# Calculated distance to the site's neighbours and change in volume per atom of point defects in crystals that contain arsenic

Below you will find 8 point defects in crystals that contain arsenic, each with its distance to the site's neighbours and change in volume per atom. These numbers were calculated, not measured: the method is r2SCAN, and the program is VASP.

```json
[
  {"crystal": "Ga3In2Sb4As", "crystal structure": "Cm", "defect": "16.7% Ge", "mean distance to neighbours (Å)": 2.64, "change in volume (%)": -0.041},
  {"crystal": "In5As4P", "crystal structure": "R3m", "defect": "S-doped, cell of 30 atoms", "mean distance to neighbours (Å)": 2.67, "change in volume (%)": 0.586},
  {"crystal": "InAs", "crystal structure": "wurtzite", "defect": "Cd-doped, cell of 36 atoms", "mean distance to neighbours (Å)": 2.64, "change in volume (%)": -0.173},
  {"crystal": "GaAs", "crystal structure": "Pa-3", "defect": "12.5% Ge", "mean distance to neighbours (Å)": 2.55, "change in volume (%)": 0.952},
  {"crystal": "SrFe2As2", "crystal structure": "I4/mmm", "defect": "10% Sn", "mean distance to neighbours (Å)": 2.47, "change in volume (%)": 1.150},
  {"crystal": "Ga3SbAs2", "crystal structure": "P3m1", "defect": "Se-doped, cell of 24 atoms", "mean distance to neighbours (Å)": 2.60, "change in volume (%)": 1.716},
  {"crystal": "Al2AsN", "crystal structure": "P3m1", "defect": "Si-doped, cell of 36 atoms", "mean distance to neighbours (Å)": 2.40, "change in volume (%)": 3.854},
  {"crystal": "In2AsP", "crystal structure": "Cm", "defect": "Ge-doped, cell of 24 atoms", "mean distance to neighbours (Å)": 2.61, "change in volume (%)": 0.976}
]
```

The largest change in volume per atom belongs to Si-doped Al2AsN (3.854 %), and the smallest to Cd-doped InAs (-0.173 %). As a general tendency, the change in volume per atom is smaller where the distance to the site's neighbours is larger.

Here is one case that does not fit: the distance to the site's neighbours is 2.67 Å for S-doped In5As4P and 2.64 Å for Cd-doped InAs, while the change in volume per atom is 0.586 % for S-doped In5As4P and -0.173 % for Cd-doped InAs, so S-doped In5As4P has the larger change in volume per atom of the two. Averaged over the 4 crystals that contain indium, the change in volume per atom is 0.337 %. Over all the others, it is 1.918 %.